### Calculated maximum atomic spin moment and band gap on the k-point mesh of crystals that contain germanium

The table lists the calculated maximum atomic spin moment and band gap on the k-point mesh of 12 crystals that contain germanium, obtained with r2SCAN in VASP 6.6.1. The calculations use structures previously relaxed with PBE+U. Gaps under 0.1 eV are given as zero. The mean atomic mass is not computed but derived from the chemical formula.

| crystal | structure | max. spin moment of an atom (μB) | gap on the k-point mesh (eV) | mean atomic mass (u) |
|---|---|---|---|---|
| La2NiGeO6 | R-3 | 1.66 | 2.5 | 50.51 |
| FeAgGeO4 | P6_222 | 4.05 | 1.7 | 42.91 |
| CaFe2GeO6 | C2 | 4.12 | 1.6 | 32.04 |
| BaCo2Ge2O7 | Cmcm | 2.64 | 1.5 | 42.70 |
| Na2Mn2Ge2O7 | P-31m | 4.53 | 1.1 | 31.78 |
| Ca8VGe2O14 | C2 | 0.93 | 0.8 | 29.63 |
| VNi4GeO8 | Imm2 | 1.66 | 0.3 | 34.74 |
| FeNiGeO4 | Pnma | 3.64 | 0.2 | 35.88 |
| VZnGeO4 | Pnma | 2.65 | 0.0 | 36.14 |
| CrCu2GeO5 | P4/nmm | 2.81 | 0.0 | 36.86 |
| VIn6Ge2O9 | I4/mmm | 2.41 | 0.0 | 57.17 |
| SrCrGe2O7 | Cmcm | 2.04 | 0.0 | 36.08 |

For these crystals, maximum atomic spin moment and band gap on the k-point mesh are not clearly related. The maximum atomic spin moment of BaCo2Ge2O7 (2.64 μB) is close to that of VZnGeO4 (2.65 μB), whereas their band gap on the k-point mesh differs clearly, at 1.5 eV and 0.0 eV.